Films that contain oxygen: band gap, ionisation energy, electron affinity and surface energy

Below are r2SCAN+D3(BJ) results for 19 films that contain oxygen. The calculations were run in the unnamed plane-wave code and give the band gap, ionisation energy, electron affinity and surface energy of each crystal.

| crystal | crystal structure | film | band gap (eV) | ionisation energy (eV) | electron affinity (eV) | surface energy (J/m²) |
|---|---|---|---|---|---|---|
| SrO2(100) | Cmcm | 7.7 Å | 2.959 | 4.305 | 1.346 | 0.534 |
| LaSO(110) | Cmce | 8.0 Å | 2.303 | 3.924 | 1.620 | 1.158 |
| ZrTiO4(100) | Pmma | 9.7 Å | 2.635 | 6.684 | 4.049 | 1.111 |
| Sr2HfSnO6(100) | I4/m | 11.3 Å | 3.333 | 6.326 | 2.992 | 1.587 |
| KClO3(11-20) | R3m | 11.4 Å | 5.731 | 6.734 | 1.004 | 0.266 |
| Rh2O3(0001) | R-3c | 9.3 Å | 0.698 | 5.099 | 4.401 | 1.864 |
| MgTiO3(11-20) | R3c | 7.6 Å | 3.469 | 7.275 | 3.807 | 1.817 |
| Sr2SnO4(110) | Cmce | 13.0 Å | 2.934 | 5.466 | 2.531 | 1.496 |
| Al2O3(10-11) | R-3c | 7.9 Å | 4.625 | 7.641 | 3.015 | 2.681 |
| CO2(001) | P4_12_12 | 4.2 Å | 5.947 | 9.410 | 3.463 | -0.514 |
| ZrSO(100) | P4/nmm | 9.0 Å | 1.930 | 6.146 | 4.215 | 1.263 |
| Ga2SiGeO7(010) | Cm | 4.1 Å | 1.405 | 6.365 | 4.960 | 2.078 |
| BaBiClO2(100) | Cmcm | 11.6 Å | 2.294 | 6.226 | 3.932 | 1.040 |
| SiO2(001) | rutile | 4.0 Å | 2.878 | 7.245 | 4.367 | 3.484 |
| HfO2(110) | P2_1/c | 10.8 Å | 4.410 | 6.106 | 1.695 | 1.830 |
| IrO2(110) | I4_1/amd | 5.5 Å | 0.332 | 5.793 | 5.461 | 1.895 |
| LiNbO3(10-11) | R-3 | 13.0 Å | 4.128 | 7.692 | 3.564 | 1.073 |
| ZnO(110) | P4_2/mnm | 17.6 Å | 1.341 | 6.064 | 4.722 | 1.310 |
| ScZrTaO6(100) | P4_2nm | 4.8 Å | 4.433 | 8.011 | 3.578 | 1.420 |

The band gap of CO2(001) is the largest in this set, at 5.947 eV. At the other end, IrO2(110) has a band gap of 0.332 eV. The band gap generally decreases with increasing electron affinity. This holds for most, though not necessarily all, of the crystals. Compare ScZrTaO6(100) with LaSO(110). The electron affinity is 3.578 eV for ScZrTaO6(100) and 1.620 eV for LaSO(110). The band gap, however, is 4.433 eV for ScZrTaO6(100) and 2.303 eV for LaSO(110), so that of ScZrTaO6(100) is larger.